The densities of states near the Fermi level in the following table were computed in CP2K with PBEsol, for 11 crystals that contain platinum. The relaxation of the structures was done separately, with r2SCAN, before these calculations. The mean atomic mass is given by the formula alone, so it is not a calculated result.

```
crystal,structure,DOS within 0.2 eV of the Fermi level (states/eV per atom),mean atomic mass (u)
NiPtRu2Si4,Pm,0.21,71.0
Sc3Al3Ga2Pt,P-62m,0.26,61.1
NiPtSi2,Pmn2_1,0.29,77.5
Al3NiCuPt,P4mm,0.30,66.4
NiPtSi4,R-3m,0.32,61.0
LaPt2B2C,I4/mmm,0.35,93.8
CoPtSi2,P2_1,0.40,77.5
MnPtAs,P4_2/mmc,0.42,108.3
MnPtGe,P4_2/mmc,0.46,107.5
LaPtGe,I4_1md,0.65,135.5
TiAlPt,P6_3/mmc,0.71,90.0
```

There is a general tendency for the density of states near the Fermi level and the mean atomic mass to rise together, though not in every case. Compare NiPtSi4 and NiPtRu2Si4: the density of states near the Fermi level is higher for NiPtSi4 (0.32 states/eV per atom, against 0.21 states/eV per atom), but the mean atomic mass is lower (61.0 u, against 71.0 u). The 4 crystals that contain nickel have a mean density of states near the Fermi level of 0.28 states/eV per atom, the others one of 0.46 states/eV per atom.